**Maximum zone-centre phonon frequency without LO shift, Poisson's ratio, Young's modulus and elastic constant C12 across crystals that contain hydrogen**

This table gives maximum zone-centre phonon frequency without LO shift, Poisson's ratio, Young's modulus and elastic constant C12 for 12 crystals that contain hydrogen. Calculations done in UPET at the PET-OMAD-S level.

\begin{tabular}{lrrrr}
\hline
crystal & max. phonon at Γ, no LO shift (cm⁻¹) & Poisson's ratio & Young's modulus (GPa) & C12 (GPa) \\
\hline
LuH2Cl (P6/mmm) & 1317.48 & 0.329 & 68 & 44.3 \\
LiZnH2 (P4/mmm) & 1276.78 & 0.291 & 62 & 62.2 \\
Mg5Ge3H (I4/mcm) & 854.64 & 0.283 & 74 & 39.8 \\
RbH (rock salt) & 404.59 & 0.253 & 23 & 7.5 \\
BaHI (P4/nmm) & 784.89 & 0.244 & 40 & 20.5 \\
BaGaGeH (P3m1) & 1135.84 & 0.226 & 75 & 28.2 \\
Ca2AsH (P4/mmm) & 860.50 & 0.223 & 79 & 32.2 \\
CaGaSiH (P3m1) & 1136.63 & 0.218 & 94 & 43.9 \\
CsH (rock salt) & 387.57 & 0.213 & 16 & 1.8 \\
KH (rock salt) & 441.59 & 0.195 & 26 & 5.6 \\
Mg2FeH6 (Fm-3m) & 1953.51 & 0.182 & 148 & 30.2 \\
NaH (rock salt) & 480.81 & 0.179 & 43 & 10.8 \\
\hline
\end{tabular}

Crystals with a higher maximum zone-centre phonon frequency without LO shift mostly have a higher elastic constant C12 too. Not without exceptions. Mg2FeH6 and CaGaSiH go against this. Maximum zone-centre phonon frequency without LO shift: 1953.51 cm⁻¹ for Mg2FeH6, 1136.63 cm⁻¹ for CaGaSiH. Elastic constant C12: 30.2 GPa for Mg2FeH6, 43.9 GPa for CaGaSiH. So Mg2FeH6 has the higher maximum zone-centre phonon frequency without LO shift but the lower elastic constant C12. Same for BaGaGeH and Mg5Ge3H. BaGaGeH has the higher maximum zone-centre phonon frequency without LO shift, 1135.84 cm⁻¹ against 854.64 cm⁻¹. Its elastic constant C12 of 28.2 GPa is still lower than the 39.8 GPa of Mg5Ge3H.